Calculated mean nearest-neighbour distance and minimum optical phonon frequency for crystals of space group Pmmm

Here are 11 crystals of space group Pmmm with their mean nearest-neighbour distance and minimum optical phonon frequency, calculated with PET-OMAD-S using UPET. The average atomic mass column needs no calculation beyond the formula itself.

```
crystal     mean atomic mass (u)  mean nearest-neighbour distance (Å)  min. optical phonon at Γ (cm⁻¹)
HfNb7N8                    58.81                               2.1773                          -269.99
ZrWO4F2                    47.13                               1.9242                          -208.55
MoSnO4F2                   39.58                               1.9006                          -185.83
TaVSiGe                    83.15                               2.5195                          -107.49
Ta2NbVSi4                  77.26                               2.5362                          -106.93
Ti2VWSi4                   55.36                               2.5054                           -98.19
ZrTaSi2                    82.09                               2.6468                           -97.54
Zr2HfNbSi4                 70.77                               2.6693                           -67.66
Hf2TaNbSi4                 92.90                               2.6113                           -36.58
Ta3NbC4                    85.47                               2.2111                            81.02
Ta3Al5                     84.72                               2.7336                           109.12
```

- The highest minimum optical phonon frequency belongs to Ta3Al5 (109.12 cm⁻¹), while HfNb7N8 has the lowest (-269.99 cm⁻¹).
- There is a tendency for a higher minimum optical phonon frequency to come with a higher mean atomic mass.
- Zr2HfNbSi4 and TaVSiGe go the other way. The minimum optical phonon frequency is -67.66 cm⁻¹ for Zr2HfNbSi4 and -107.49 cm⁻¹ for TaVSiGe, so higher for Zr2HfNbSi4, but the mean atomic mass of Zr2HfNbSi4 is lower, 70.77 u against 83.15 u.
- The 6 crystals that contain tantalum have a mean minimum optical phonon frequency of -26.40 cm⁻¹, and the others one of -166.04 cm⁻¹.
- Ti2VWSi4 and ZrTaSi2 have nearly the same minimum optical phonon frequency (-98.19 cm⁻¹ and -97.54 cm⁻¹), but clearly different values of the mean atomic mass: 55.36 u against 82.09 u.

You will see some negative values among the phonon frequencies. Those are imaginary frequencies, and they mean the structure isn't stable in this form. Keep in mind that some of these crystals exist only on paper, and the calculations say nothing about whether each one can be made.